## Crystals that contain selenium compared by elastic constant C33, Young's modulus and transverse speed of sound

Calculated with SevenNet-l3i5 in SevenNet, the elastic constant C33, Young's modulus and transverse speed of sound of 10 crystals that contain selenium are collected in the table below.

```
crystal             C33 (GPa)  Young's modulus (GPa)  transverse speed of sound (km/s)
Hg6Se5S (R3)            66.70                     32                               1.3
MgZn2SeS2 (P3m1)       104.48                     57                               2.4
KInSe2 (R-3m)           55.11                     40                               1.8
Ca5Se4O (I4/mmm)        97.07                     72                               2.8
Zn4Te2SeS (P4/mmm)      71.87                     65                               2.0
Ba2CoNiSe4 (P4mm)       76.23                     44                               1.7
CdPbSe2 (R-3m)          84.45                     56                               1.7
AlInSe3 (R32)           96.14                     50                               1.9
ZnHgTeSe (P3m1)         72.04                     38                               1.5
AlGaIn2Se6 (P-6m2)      66.43                     42                               1.7
```

Transverse speed of sound and Young's modulus tend to rise together here, with some exceptions. One exception: KInSe2 has the higher transverse speed of sound (1.8 km/s against 1.7 km/s for Ba2CoNiSe4), yet its Young's modulus (40 GPa) is lower than that of Ba2CoNiSe4 (44 GPa). At the top of the Young's modulus range sits Ca5Se4O with 72 GPa. At the bottom is Hg6Se5S with 32 GPa.